### Maximum atomic spin moment and density of states near the Fermi level across a set of films that contain aluminium

For 17 films that contain aluminium, the maximum atomic spin moment and density of states near the Fermi level were calculated with r2SCAN using VASP, and the results are collected in the following table. The crystal structures used here had been relaxed beforehand with PBE.

```
crystal            crystal structure                     film  max. spin moment of an atom (μB)  DOS within 0.2 eV of the Fermi level (states/eV per atom)
Al2CoPt(110)                  P4/mmm                    6.4 Å                             1.129                                                        0.4
Al2CoRh(110)                  P4/mmm                    8.3 Å                             1.142                                                        0.3
Al2Co3Ge(100)                      –   8 Å, Ge at the surface                             1.768                                                        0.6
Al3Co5Cu5Sn2(100)                  –   7 Å, Sn at the surface                             1.776                                                        0.6
AlFe2W(110)                  Heusler                    6.2 Å                             1.783                                                        1.0
Al2CoCuRu2(100)                 Cmmm                    8.2 Å                             1.824                                                        0.8
AlCoCu(110)             half-Heusler                    5.9 Å                             1.832                                                        0.5
Al2CoPtRu2(110)                 P4mm                    6.2 Å                             1.953                                                        0.6
VAl3(100)                     I4/mmm                    3.8 Å                             1.976                                                        0.7
AlCoAg(11-20)                   P3m1                    4.2 Å                             1.978                                                        0.6
AlCo3Ni2Ir2(100)                   –  10 Å, Al at the surface                             2.013                                                        0.9
AlFe(110)                  CsCl type                    6.1 Å                             2.596                                                        0.8
Li3Al2Fe3(110)                     –   8 Å, Li at the surface                             2.680                                                        0.4
Al2Fe3Ru3(110)                     –   8 Å, Ru at the surface                             2.756                                                        0.8
AlFe3(110)                     Fm-3m                    8.1 Å                             2.835                                                        0.8
Na2Mn3Al5Ge5(100)                  –  10 Å, Na at the surface                             3.053                                                        0.4
MnAlGe(100)                        –  10 Å, Mn at the surface                             3.348                                                        0.4
```

Of the crystals listed, MnAlGe(100) has the largest maximum atomic spin moment (3.348 μB), while the smallest maximum atomic spin moment belongs to Al2CoPt(110) (1.129 μB). The maximum atomic spin moment and the density of states near the Fermi level do not appear to be related in any consistent way for these crystals. Although the maximum atomic spin moment of Al2CoCuRu2(100) (1.824 μB) is close to that of AlCoCu(110) (1.832 μB), the density of states near the Fermi level is 0.8 states/eV per atom for the one and 0.5 states/eV per atom for the other. Taking the 9 crystals that contain cobalt as one group, their mean maximum atomic spin moment comes to 1.713 μB, against 2.628 μB for all other crystals in the table.